### Summary of density of states near the Fermi level and substitution energy in oxygen-doped crystals that contain carbon

The table lists density of states near the Fermi level and substitution energy for 13 oxygen-doped crystals that contain carbon, calculated with r2SCAN in the unnamed plane-wave code.

<table>
<tr><th>crystal</th><th>crystal structure</th><th>defect</th><th>DOS within 0.4 eV of the Fermi level (states/eV per atom)</th><th>substitution energy (eV)</th></tr>
<tr><td>SnC</td><td>P3m1</td><td>O-doped, cell of 24 atoms</td><td>0.09</td><td>−1.679</td></tr>
<tr><td>Hf5C2N3</td><td>R-3m</td><td>O-doped, cell of 30 atoms</td><td>0.23</td><td>−1.539</td></tr>
<tr><td>Hf2Ta3NbC6</td><td>Pm</td><td>O-doped, cell of 24 atoms</td><td>0.24</td><td>−3.077</td></tr>
<tr><td>YC2</td><td>I4/mmm</td><td>O-doped, cell of 24 atoms</td><td>0.25</td><td>−2.183</td></tr>
<tr><td>HfTa2C3</td><td>Immm</td><td>O-doped, cell of 30 atoms</td><td>0.26</td><td>−2.737</td></tr>
<tr><td>ThB2C</td><td>R-3m</td><td>O-doped, cell of 24 atoms</td><td>0.26</td><td>−0.149</td></tr>
<tr><td>NbMo3C2N2</td><td>P3m1</td><td>O-doped, +1.2% biaxial strain in the (0001) plane, cell of 32 atoms</td><td>0.31</td><td>−0.995</td></tr>
<tr><td>Ti5C2N3</td><td>C2/m</td><td>O-doped, cell of 30 atoms</td><td>0.34</td><td>−3.579</td></tr>
<tr><td>Hf8C5</td><td>R-3m</td><td>O-doped, cell of 26 atoms</td><td>0.35</td><td>−3.583</td></tr>
<tr><td>Ti8C5</td><td>R-3m</td><td>O-doped, cell of 26 atoms</td><td>0.44</td><td>−3.993</td></tr>
<tr><td>CrMoCN</td><td>P-6m2</td><td>O-doped, cell of 32 atoms</td><td>0.45</td><td>−2.308</td></tr>
<tr><td>Y3SnC</td><td>Pm-3m</td><td>O-doped, cell of 35 atoms</td><td>0.48</td><td>−4.050</td></tr>
<tr><td>Zr3CN</td><td>R3c</td><td>O-doped, cell of 30 atoms</td><td>0.54</td><td>−4.131</td></tr>
</table>

O-doped ThB2C shows the highest substitution energy here (−0.149 eV), while O-doped Zr3CN shows the lowest (−4.131 eV). A higher density of states near the Fermi level mostly goes with a lower substitution energy. An exception: O-doped NbMo3C2N2 has the higher density of states near the Fermi level (0.31 states/eV per atom against 0.24 states/eV per atom for O-doped Hf2Ta3NbC6) but a higher substitution energy (−0.995 eV against −3.077 eV). The defects are neutral, and their energies are for atoms exchanged with the pure elements.